**Table of density of states near the Fermi level, mean nearest-neighbour distance and work function for films with (100) faces**

I ran r2SCAN calculations in VASP for 6 films with (100) faces. The table gives their density of states near the Fermi level, mean nearest-neighbour distance and work function.

```
crystal          crystal structure    film  DOS within 0.2 eV of the Fermi level (states/eV per atom)  mean nearest-neighbour distance (Å)  work function (eV)
Zr5HfAgAu2(100)               Fmm2   4.6 Å                                                      1.360                               2.8228                3.75
Ba2Bi(100)                  I4/mmm   5.2 Å                                                      1.344                               3.5206                2.03
Cu3Sn(100)                    Pmmn   4.3 Å                                                      0.495                               2.5972                4.60
ZrAl3(100)                  I4/mmm  10.0 Å                                                      0.375                               2.8207                4.34
Cu5Pt(100)                    C2/m  15.7 Å                                                      0.329                               2.5002                4.49
CrO2(100)                 P4_2/mnm  11.0 Å                                                      0.310                               1.8546                6.62
```

Crystals with a larger mean nearest-neighbour distance mostly have a smaller work function. It is a tendency, not a strict rule. Cu3Sn(100) and Cu5Pt(100) go against this. Cu3Sn(100) has the larger mean nearest-neighbour distance, 2.5972 Å against 2.5002 Å. Yet its work function is larger, 4.60 eV against 4.49 eV. Ba2Bi(100) has the largest mean nearest-neighbour distance in the table, at 3.5206 Å. CrO2(100) has the smallest, at 1.8546 Å.